For this exercise, the volume per atom, formation energy and density of states near the Fermi level of 13 crystals of four elements were calculated with PBE+D3(BJ), using the unnamed plane-wave code, and collected in the table below. The column for mean atomic mass did not come from the calculations. It was worked out from the formula.

```
crystal      structure  volume per atom (Å³)  formation energy (eV/atom)  DOS within 0.2 eV of the Fermi level (states/eV per atom)  mean atomic mass (u)
ZrHfNbN3          P3m1                 11.29                      -1.604                                                       0.36                 67.44
TaReTeS3          P3m1                 18.88                      -0.679                                                       0.62                 98.49
NbVSe2S2          P3m1                 18.98                      -0.919                                                       0.64                 60.99
NbWSe2S2         P-6m2                 19.22                      -0.855                                                       0.47                 83.13
TaWTeS3           P3m1                 19.57                      -0.830                                                       0.42                 98.09
Zr2AlPd3Cl2      I-4m2                 19.92                      -0.886                                                       0.52                 74.95
TiPtSe3S          P3m1                 20.17                      -0.790                                                       0.31                 85.32
NbPtSe3S          P3m1                 20.46                      -0.624                                                       0.48                 92.83
TaSnSeS3          P3m1                 20.70                      -0.620                                                       0.45                 79.14
PtWTe2S2         P-6m2                 21.00                       0.027                                                       0.55                116.37
NbSn2Se2S4        P3m1                 22.02                      -0.620                                                       0.28                 68.50
ScTaSb2Cl2        P2/m                 22.98                      -0.681                                                       0.49                 90.05
YAsTe2Se2        P-6m2                 26.95                      -0.546                                                       0.62                 96.16
```

Crystals with a larger volume per atom mostly had a higher formation energy as well, though the tendency was not strict. For Zr2AlPd3Cl2 compared with TaReTeS3, the tendency was reversed. The volume per atom was 19.92 Å³ against 18.88 Å³, while the formation energy was -0.886 eV/atom against -0.679 eV/atom, so Zr2AlPd3Cl2 had the larger volume per atom and still the lower formation energy.